### Table of c-axis product of resistivity and mean free path and phonon-limited resistivity at 300 K for crystals of space group P4/nmm

The table below lists the c-axis product of resistivity and mean free path and phonon-limited resistivity at 300 K of 8 crystals of space group P4/nmm, as calculated with r2SCAN in the unnamed plane-wave code. Unlike the other columns, the mean atomic mass is obtained directly from the composition.

| crystal | c-axis product of resistivity and mean free path (×10⁻¹⁶ Ω m²) | mean atomic mass (u) | resistivity from phonons at 300 K (μΩ cm) |
|---|---|---|---|
| ScTiSi | 41.93 | 40.3 | 43.71 |
| TiVSi | 19.50 | 42.3 | 30.22 |
| ZrTiSi | 23.58 | 55.7 | 39.20 |
| ZrTiGe | 20.88 | 70.6 | 50.92 |
| BaMgGa | 231.09 | 77.1 | 51.47 |
| ZrAg | 16.58 | 99.5 | 16.21 |
| TaSiSb | 49.21 | 110.3 | 28.91 |
| ZrAu | 17.63 | 144.1 | 15.78 |

The phonon-limited resistivities at 300 K range from 15.78 μΩ cm for ZrAu to 51.47 μΩ cm for BaMgGa. In general, the c-axis product of resistivity and mean free path is larger where the phonon-limited resistivity at 300 K is higher. Compare ZrTiGe and TaSiSb: the phonon-limited resistivity at 300 K is higher for ZrTiGe (50.92 μΩ cm against 28.91 μΩ cm), whereas the c-axis product of resistivity and mean free path of ZrTiGe is smaller (20.88 ×10⁻¹⁶ Ω m² against 49.21 ×10⁻¹⁶ Ω m²). This does not follow the tendency. A comparison of ZrTiGe and BaMgGa shows that a similar phonon-limited resistivity at 300 K (50.92 μΩ cm, 51.47 μΩ cm) does not imply a similar c-axis product of resistivity and mean free path (20.88 ×10⁻¹⁶ Ω m², 231.09 ×10⁻¹⁶ Ω m²).